Below you'll find 9 crystals of space group R-3m that contain nitrogen with their density and mean nearest-neighbour distance. These are calculated values. The method was SevenNet-0+D3(BJ), run in SevenNet 0.13.0. The mean atomic mass is not a result of the calculations. It follows from the formula.

| crystal | density (g/cm³) | mean atomic mass (u) | mean nearest-neighbour distance (Å) |
|---|---|---|---|
| HfIN | 8.75 | 106.47 | 2.4474 |
| ZrRuN2 | 8.63 | 55.08 | 2.2032 |
| Y2AlIn2N5 | 6.73 | 50.45 | 2.2884 |
| ScInN2 | 6.59 | 46.95 | 2.2641 |
| ZrNCl | 4.46 | 46.89 | 2.3466 |
| Y2ScGaN4 | 5.84 | 43.56 | 2.2831 |
| ZnSiN2 | 5.87 | 30.37 | 1.9848 |
| ScAlN2 | 4.23 | 24.99 | 2.1169 |
| Si5GeN8 | 4.49 | 23.22 | 1.8172 |

Crystals with a higher density mostly have a higher mean atomic mass as well. It is a tendency, not a strict rule. ZnSiN2 and ZrNCl go against this. ZnSiN2 has the higher density, 5.87 g/cm³ against 4.46 g/cm³. Yet its mean atomic mass is lower, 30.37 u against 46.89 u. You might expect ZrNCl to be denser, given its heavier atoms. It is not. Its volume per atom is 17.5 Å³, while that of ZnSiN2 is 8.6 Å³. Density is mass over that volume, and the larger volume wins out.